Computed mean nearest-neighbour distance and density for crystals of space group Cm

I ran PET-OMat-S calculations in UPET 0.3.1 for 14 crystals of space group Cm, and the table below gives the mean nearest-neighbour distance and density that came out of them. The mean atomic mass is listed only for reference, since it follows from the formula rather than from the calculations.

| crystal | mean atomic mass (u) | mean nearest-neighbour distance (Å) | density (g/cm³) |
|---|---|---|---|
| Ta2W3MoC6 | 90.12 | 2.2128 | 13.8 |
| CrPd3Pt | 113.27 | 2.7259 | 12.6 |
| TiTa5C2N4 | 86.06 | 2.0895 | 12.3 |
| Pt6Te5S | 153.38 | 2.5356 | 11.1 |
| TaSi3C4 | 39.16 | 1.7921 | 5.9 |
| Cu4GeSnTe6 | 100.93 | 2.6081 | 5.9 |
| MgZnCdPbTe4 | 114.96 | 2.7938 | 5.3 |
| Al2Ga2InSb5 | 91.70 | 2.7098 | 4.9 |
| B4AsN3 | 20.02 | 1.6285 | 4.3 |
| Si4GeSn3 | 67.64 | 2.4801 | 4.3 |
| Al5In3P4N4 | 41.21 | 2.1088 | 4.0 |
| Si7Sn | 39.41 | 2.3942 | 3.0 |
| NaLi2Sc3N3Cl3 | 26.68 | 2.3094 | 2.9 |
| Ti4SN4O | 29.56 | 1.9230 | 2.9 |

The mean nearest-neighbour distance follows the mean atomic mass fairly well, in the sense that crystals whose mean atomic mass is higher mostly have a larger mean nearest-neighbour distance too. An example that does not follow the pattern is TiTa5C2N4, whose mean atomic mass of 86.06 u exceeds the 39.41 u of Si7Sn, while the mean nearest-neighbour distance of TiTa5C2N4 (2.0895 Å) is smaller than that of Si7Sn (2.3942 Å). Ta2W3MoC6 is likewise out of line when set next to Si4GeSn3. It has the higher mean atomic mass of the two (90.12 u, against 67.64 u for Si4GeSn3), while its mean nearest-neighbour distance of 2.2128 Å is smaller than the 2.4801 Å found for Si4GeSn3. A similar mean atomic mass does not guarantee a similar mean nearest-neighbour distance: TaSi3C4 and Si7Sn have mean atomic masses of 39.16 u and 39.41 u but mean nearest-neighbour distances of 1.7921 Å and 2.3942 Å. The largest mean nearest-neighbour distance belongs to MgZnCdPbTe4 and the smallest mean nearest-neighbour distance belongs to B4AsN3, with values of 2.7938 Å and 1.6285 Å.